### Point defects in crystals that contain tantalum and their change in volume per atom and maximum gap near the Fermi level

The table lists 8 point defects in crystals that contain tantalum. For each crystal it gives the change in volume per atom and maximum gap near the Fermi level. All values were calculated with PBEsol in VASP.

| crystal | crystal structure | defect | change in volume (%) | max. gap near the Fermi level (eV) |
|---|---|---|---|---|
| ScTaO4 | P2_1 | 12.5% N | 1.73 | 2.009 |
| Li7TaO6 | R3 | 8.33% N | 1.32 | 2.946 |
| LaMg2TaO6 | R-3 | Sr-doped, cell of 40 atoms | 0.29 | 4.193 |
| NaLiTa2O6 | R3 | Mg-doped, cell of 40 atoms | 0.24 | 3.205 |
| LuTaO4 | C2/c | W-doped, cell of 24 atoms | -0.05 | 2.985 |
| YTaO4 | C2/c | Nb-doped, cell of 24 atoms | -0.06 | 3.695 |
| TaAlO4 | I4_1md | Nb-doped, cell of 36 atoms | -0.07 | 2.415 |
| K2TaNbO6 | Fm-3m | Ca-doped, cell of 40 atoms | -0.20 | 1.927 |

Of all crystals here, Sr-doped LaMg2TaO6 has the largest maximum gap near the Fermi level. Its value is 4.193 eV. The smallest maximum gap near the Fermi level is that of Ca-doped K2TaNbO6, at 1.927 eV. No clear link between the maximum gap near the Fermi level and the change in volume per atom appears in this table. A similar maximum gap near the Fermi level does not mean a similar change in volume per atom. Li7TaO6 with 8.33% N and W-doped LuTaO4 show this. Their maximum gaps near the Fermi level are 2.946 eV and 2.985 eV, their changes in volume per atom 1.32 % and -0.05 %.